**Table of formation energy and volume per atom, crystals of space group P4/mmm**

Calculations with PET-MAD-S 1.6 in UPET 0.3.1 were carried out for 11 crystals of space group P4/mmm. The table gives the resulting formation energy and volume per atom. The mean atomic mass listed in the table is not a calculated result. It follows directly from the chemical formula.

| crystal | formation energy (eV/atom) | mean atomic mass (u) | volume per atom (Å³) |
|---|---|---|---|
| IrW | -0.249 | 188.0 | 14.951 |
| InCuAu2 | -0.075 | 143.1 | 16.958 |
| CsTlIBr | -1.443 | 136.0 | 47.798 |
| LuGaIn2 | -0.431 | 118.6 | 21.728 |
| CsPbBrCl2 | -1.723 | 98.2 | 38.322 |
| GaAs | 0.306 | 72.3 | 19.751 |
| YScAs2 | -1.680 | 70.9 | 22.762 |
| Zr3HfC4 | -1.069 | 62.5 | 13.005 |
| Sc2PBr3 | -1.599 | 60.1 | 25.580 |
| KLiBr2 | -1.752 | 51.5 | 26.473 |
| ZnAl | 0.108 | 46.2 | 15.670 |

GaAs shows the highest formation energy, 0.306 eV/atom, whereas KLiBr2 shows the lowest, -1.752 eV/atom. There is a general tendency for the volume per atom to be smaller in crystals whose formation energy is higher. The tendency does not hold for GaAs and Zr3HfC4. Although the formation energy of GaAs is higher (0.306 eV/atom, compared with -1.069 eV/atom), its volume per atom of 19.751 Å³ is larger than the 13.005 Å³ of Zr3HfC4. The comparison of CsTlIBr with YScAs2 gives one more exception. CsTlIBr has the higher formation energy (-1.443 eV/atom, against -1.680 eV/atom for YScAs2), while its volume per atom of 47.798 Å³ is nonetheless larger than the 22.762 Å³ found for YScAs2. Averaged over the 4 crystals that contain bromine, the formation energy is -1.629 eV/atom. For the others the average is -0.441 eV/atom.